The surface energy and mean nearest-neighbour distance of films that contain strontium

For 9 films that contain strontium, the surface energy and mean nearest-neighbour distance were calculated with SevenNet-0 using SevenNet, and the results are collected in the following table.

| crystal | crystal structure | film | surface energy (J/m²) | mean nearest-neighbour distance (Å) |
|---|---|---|---|---|
| Sr2HfTiO6(100) | I4/m | 5.6 Å | 0.8 | 2.017 |
| Sr2HfSnO6(100) | I4/m | 8.5 Å | 1.1 | 2.128 |
| Sr2ZnCu2S2O2(100) | I4/mmm | 6.0 Å | 0.6 | 2.253 |
| SrO(001) | rock salt | 7.8 Å | 0.5 | 2.561 |
| SrAg4Sb2(10-10) | R-3m | 4.1 Å | 0.6 | 2.840 |
| SrAuBi(11-20) | P6_3/mmc | 9.8 Å | 0.4 | 2.937 |
| SrCaPBr(110) | P4/mmm | 6.1 Å | 0.3 | 2.972 |
| Sr2MgSb2(100) | Cmc2_1 | 7.1 Å | 0.6 | 3.008 |
| SrCa3(111) | Cu3Au type | 12.9 Å | 0.2 | 3.901 |

The values of mean nearest-neighbour distance span the interval between Sr2HfTiO6(100), at 2.017 Å, and SrCa3(111), at 3.901 Å. Crystals with a higher surface energy tend to have a smaller mean nearest-neighbour distance, although the relation is not strict. The comparison of Sr2MgSb2(100) with SrO(001) runs against this pattern. Although Sr2MgSb2(100) has a higher surface energy (0.6 J/m² versus 0.5 J/m²), its mean nearest-neighbour distance of 3.008 Å is larger than that of SrO(001) (2.561 Å).